Crystals that contain iron and their calculated Young's modulus, Poisson's ratio, transverse speed of sound and density

The table below lists the Young's modulus, Poisson's ratio, transverse speed of sound and density of 17 crystals that contain iron, as calculated with MACE-MPA-0 in MACE.

```
crystal	structure	Young's modulus (GPa)	Poisson's ratio	transverse speed of sound (km/s)	density (g/cm³)
MnFeCo	I4mm	160.8	0.214	2.803	8.395
ZnFe2B2	Cmmm	300.1	0.225	4.115	7.236
TiGaFeCo	F-43m	246.9	0.276	3.514	7.838
MnFeNi5Pd	P4/mmm	238.6	0.280	3.247	8.838
Mn2Fe3Co3	Pmma	187.5	0.289	2.985	8.163
Fe3Co4Pd5	Pmmm	211.5	0.295	2.905	9.678
Fe3Co2	C2/m	240.9	0.307	3.372	8.109
Fe3Co2Cu7	P-4m2	159.3	0.318	2.672	8.463
FeMoBiP	P3m1	116.1	0.320	2.127	9.717
Fe2Ni3Pt	P4/mmm	207.9	0.322	2.685	10.914
ZnFe5	Cmmm	184.3	0.322	2.978	7.859
FeCoPt	P3m1	200.6	0.324	2.419	12.949
FeCo2Pd3	Pmm2	181.3	0.325	2.616	9.996
FeW3	Fm-3m	265.8	0.339	2.431	16.793
TiFeCoNi	Pmm2	143.9	0.358	2.667	7.445
TaFeSb	half-Heusler	185.5	0.363	2.426	11.562
Sc2TiFeO6	Amm2	66.7	0.384	2.928	2.812
```

The highest transverse speed of sound in this set belongs to ZnFe2B2 (4.115 km/s), and the lowest transverse speed of sound belongs to FeMoBiP (2.127 km/s). As a broad tendency, the crystals with a higher density are the ones with a lower transverse speed of sound, though not in every case. One exception is MnFeNi5Pd compared with TiFeCoNi. Although the density of MnFeNi5Pd is higher, at 8.838 g/cm³ against 7.445 g/cm³, its transverse speed of sound of 3.247 km/s is higher than the 2.667 km/s of TiFeCoNi. Another case that does not follow the tendency involves Fe3Co2 and Sc2TiFeO6. The density of Fe3Co2 is higher (8.109 g/cm³ against 2.812 g/cm³), but its transverse speed of sound of 3.372 km/s is higher than that of Sc2TiFeO6, which is 2.928 km/s.